Electron affinity, minimum direct gap and ionisation energy of sheets that contain antimony

This data set lists the electron affinity, minimum direct gap and ionisation energy of 6 sheets that contain antimony, all calculated with LDA in GPAW. The crystal structures had been relaxed with r2SCAN+rVV10 before these calculations were made.

```
crystal             form  electron affinity (eV)  minimum direct gap (eV)  ionisation energy (eV)
GeSnSb4Te8  single layer                     4.2                    0.778                   4.753
GeBiSbTe4       2 layers                     4.5                    0.543                   5.000
SnBiSbTe4   single layer                     4.6                    0.830                   5.208
Sb4Te3Se3       2 layers                     4.8                    0.367                   5.012
Ge2Sb2Se5       2 layers                     5.0                    0.261                   5.237
CoSbS3          2 layers                     5.2                    0.149                   5.310
```

The largest electron affinity in the table belongs to CoSbS3, at 5.2 eV. The smallest belongs to GeSnSb4Te8, at 4.2 eV. Crystals with a higher ionisation energy mostly have a larger electron affinity as well, though not in every case.

SnBiSbTe4 and Sb4Te3Se3 go against this tendency. The ionisation energy of SnBiSbTe4 (5.208 eV) is higher than that of Sb4Te3Se3 (5.012 eV), yet its electron affinity (4.6 eV) is smaller than the electron affinity of Sb4Te3Se3 (4.8 eV). For the 3 crystals in the table that contain germanium, the electron affinity averages 4.6 eV, while the remaining crystals average 4.9 eV.